Table contents: volume per atom and density of 14 crystals with the half-Heusler structure, from MS2 calculations performed with GPAW 26.7.0. Mean atomic mass is determined by the formula and was not computed.

| crystal | mean atomic mass (u) | volume per atom (Å³) | density (g/cm³) |
|---|---|---|---|
| LiGaSi | 34.92 | 17.0 | 3.4 |
| LiAgO | 43.60 | 12.7 | 5.7 |
| ScRhS | 59.98 | 17.3 | 5.8 |
| MgCuSn | 68.85 | 19.4 | 5.9 |
| TiTaSi | 85.63 | 19.1 | 7.5 |
| VFeSb | 76.18 | 15.7 | 8.1 |
| ScAuGe | 104.85 | 20.0 | 8.7 |
| ScAuSn | 120.21 | 22.2 | 9.0 |
| NbRhSn | 104.84 | 19.3 | 9.0 |
| TiGaAu | 104.85 | 18.3 | 9.5 |
| TaNiSi | 89.24 | 14.8 | 10.0 |
| HfRhAs | 118.77 | 18.2 | 10.8 |
| NbRhPb | 134.34 | 20.0 | 11.1 |
| TaGaPt | 148.58 | 17.9 | 13.8 |

The data show a general trend of mean atomic mass rising with density. TaNiSi deviates from this trend: its density (10.0 g/cm³) exceeds that of ScAuGe (8.7 g/cm³), yet its mean atomic mass (89.24 u) is lower than that of ScAuGe (104.85 u). ScAuGe is the less dense of the two even though its atoms are heavier. The reason is volume: its volume per atom is 20.0 Å³, compared with 14.8 Å³ for TaNiSi, and density equals mean atomic mass divided by volume per atom.